The electron affinity, band gap and ionisation energy given here for 6 sheets that contain oxygen came from HSEsol calculations run in VASP 6.6.1. Before these calculations, all structures were relaxed with PBE+D3(BJ).

\begin{tabular}{lrrrr}
\hline
crystal & form & electron affinity (eV) & band gap (eV) & ionisation energy (eV) \\
\hline
NiO2 & 4 layers & 7.135 & 2.3 & 9.47 \\
V2O5 & 2 layers & 7.097 & 2.8 & 9.89 \\
SnO2 & turned 180°, O over O & 5.734 & 3.9 & 9.60 \\
Sb2Te2O & 2 layers & 4.146 & 0.8 & 4.93 \\
Hg6Si2O7 & 2 layers & 3.919 & 2.6 & 6.55 \\
Bi2S2O & 2 layers & 4.517 & 0.9 & 5.39 \\
\hline
\end{tabular}

Where the band gap was larger, the ionisation energy was mostly higher too. SnO2 and V2O5 did not fit this. The band gap of SnO2 was larger (3.9 eV against 2.8 eV), but its ionisation energy, 9.60 eV, was lower than the 9.89 eV of V2O5. The band gap was largest for SnO2 and smallest for Sb2Te2O, with values of 3.9 eV and 0.8 eV.